### Computed ionisation energy, minimum direct gap and mean nearest-neighbour distance for films with (11-20) faces that contain selenium

This table collects PBEsol results for the ionisation energy, minimum direct gap and mean nearest-neighbour distance of 19 films with (11-20) faces that contain selenium. I performed the calculations with VASP 6.6.1.

| crystal | crystal structure | film | ionisation energy (eV) | minimum direct gap (eV) | mean nearest-neighbour distance (Å) |
|---|---|---|---|---|---|
| MgSe(11-20) | wurtzite | 4.2 Å | 6.433 | 3.21 | 2.5044 |
| Mg3ZnSe4(11-20) | R-3m | 3.8 Å | 6.381 | 2.89 | 2.4598 |
| MgZnSeS(11-20) | P3m1 | 7.9 Å | 6.153 | 2.62 | 2.3573 |
| Zn2SeS(11-20) | P3m1 | 3.9 Å | 6.139 | 2.96 | 2.2738 |
| MgCdSe2(11-20) | P3m1 | 8.5 Å | 6.039 | 2.03 | 2.5477 |
| Zn3SeS2(11-20) | R3m | 7.7 Å | 5.998 | 2.42 | 2.2898 |
| MgZnSe2(11-20) | R3m | 8.2 Å | 5.981 | 2.26 | 2.4343 |
| Mg4TeSeS2(11-20) | P3m1 | 8.4 Å | 5.803 | 2.45 | 2.4554 |
| ScTlSe2(11-20) | R-3m | 3.9 Å | 5.584 | 1.98 | 2.6976 |
| ZnCdTeSe(11-20) | P3m1 | 6.4 Å | 5.575 | 1.83 | 2.5168 |
| Hg2SeS(11-20) | P3m1 | 4.3 Å | 5.540 | 1.46 | 2.4726 |
| ZnHgTeSe(11-20) | P3m1 | 6.5 Å | 5.518 | 1.36 | 2.4986 |
| ZnCd2Te2Se(11-20) | P3m1 | 4.4 Å | 5.495 | 2.01 | 2.5731 |
| CdHg2Se3(11-20) | P3m1 | 4.3 Å | 5.448 | 1.35 | 2.5721 |
| Zn3Te2Se(11-20) | P3m1 | 8.4 Å | 5.331 | 1.73 | 2.4950 |
| Hg2TeSe(11-20) | R3m | 6.7 Å | 5.072 | 0.66 | 2.6593 |
| CdSnTeSe(11-20) | R3m | 4.3 Å | 5.072 | 1.89 | 2.6683 |
| Ge2TeSe(11-20) | R3m | 8.1 Å | 4.723 | 0.70 | 2.6532 |
| NaSbTeSe(11-20) | R3m | 10.6 Å | 4.622 | 0.83 | 2.7991 |

Of all entries, MgSe(11-20) has the largest minimum direct gap (3.21 eV) and Hg2TeSe(11-20) the smallest (0.66 eV). Crystals with a higher ionisation energy tend to have a larger minimum direct gap as well. An exception is found for ZnHgTeSe(11-20) and CdSnTeSe(11-20): the ionisation energy of ZnHgTeSe(11-20) is higher (5.518 eV against 5.072 eV), yet its minimum direct gap is smaller (1.36 eV against 1.89 eV).